The table lists formation energy and minimum direct gap for 18 crystals that contain gallium, calculated with PBE+D4 in CP2K. The formula alone fixes the mean atomic mass, so no calculation enters that column.

| crystal | mean atomic mass (u) | formation energy (eV/atom) | minimum direct gap (eV) |
|---|---|---|---|
| Al2GaInSb4 (Pm) | 90.7 | −0.069 | 0.226 |
| GaInSe2 (P-6m2) | 85.6 | −0.505 | 0.316 |
| Ga6Sb3AsP2 (Pmm2) | 76.7 | −0.188 | 0.146 |
| GaInSeS (P3m1) | 73.9 | −0.579 | 0.670 |
| AlGaSbAs (R3m) | 73.3 | −0.183 | 0.404 |
| Ga2SbP (P-4m2) | 73.0 | −0.190 | 0.153 |
| AlGa2SbAs2 (Imm2) | 73.0 | −0.232 | 0.440 |
| AlGa2SbAs2 (I-4m2) | 73.0 | −0.254 | 0.317 |
| Ga3SbAsP (Cm) | 72.8 | −0.250 | 0.318 |
| GaAs (zinc blende) | 72.3 | −0.307 | 0.369 |
| AlGaSbP (R3m) | 62.4 | −0.224 | 0.393 |
| Ga3AsP2 (I-4m2) | 57.7 | −0.381 | 1.233 |
| GaBAs2 (R3m) | 57.6 | 0.055 | 0.269 |
| AlGa2In3N6 (P31m) | 49.6 | −0.362 | 0.530 |
| AlGaAg2O4 (Pc) | 47.1 | −1.555 | 0.709 |
| Ga4PN3 (Imm2) | 44.0 | −0.126 | 0.289 |
| Al3Ga4P3N4 (Cm) | 36.3 | −0.632 | 0.511 |
| Li2AlGaO4 (Pc) | 21.8 | −2.432 | 4.016 |

Of all entries, Ga6Sb3AsP2 shows the smallest minimum direct gap, 0.146 eV, and Li2AlGaO4 the largest minimum direct gap, 4.016 eV. As a rule, where the minimum direct gap is larger, the formation energy is lower. Compare AlGa2SbAs2 (Imm2) with GaInSe2: the minimum direct gap of AlGa2SbAs2 (Imm2) is larger at 0.440 eV (against 0.316 eV), but its formation energy of −0.232 eV/atom is higher than the −0.505 eV/atom of GaInSe2.